### Computed band gaps of crystals of space group I4/mmm

For 7 crystals of space group I4/mmm we calculated the band gaps with r2SCAN in Quantum ESPRESSO, and the table collects the results. One thing to keep in mind is that the structures were relaxed with PBEsol before these calculations were done. We didn't compute the mean atomic mass. It is set by the formula of each crystal.

| crystal | band gap (eV) | mean atomic mass (u) |
|---|---|---|
| CsBrF | 3.0 | 77 |
| LaC2 | 0.0 | 54 |
| Cs2MgH2F2 | 4.3 | 47 |
| Y2CuO4 | 0.0 | 44 |
| Rb2MgF4 | 7.3 | 39 |
| K2MgF4 | 7.5 | 25 |
| Na2MgF4 | 6.8 | 21 |

The band gap in Na2MgF4 6.8 eV, K2MgF4 7.5 eV, Rb2MgF4 7.3 eV, where one element steps down its group, neither increases nor decreases throughout. As a rough pattern, crystals with a larger band gap tend to have a lower mean atomic mass, though not every pair follows it. CsBrF and Y2CuO4 go against the trend. CsBrF has the larger band gap of the two (3.0 eV versus 0.0 eV), but its mean atomic mass of 77 u is higher than the 44 u we get for Y2CuO4. The 4 crystals that contain magnesium have a mean band gap of 6.5 eV. For the rest, the mean is 1.0 eV.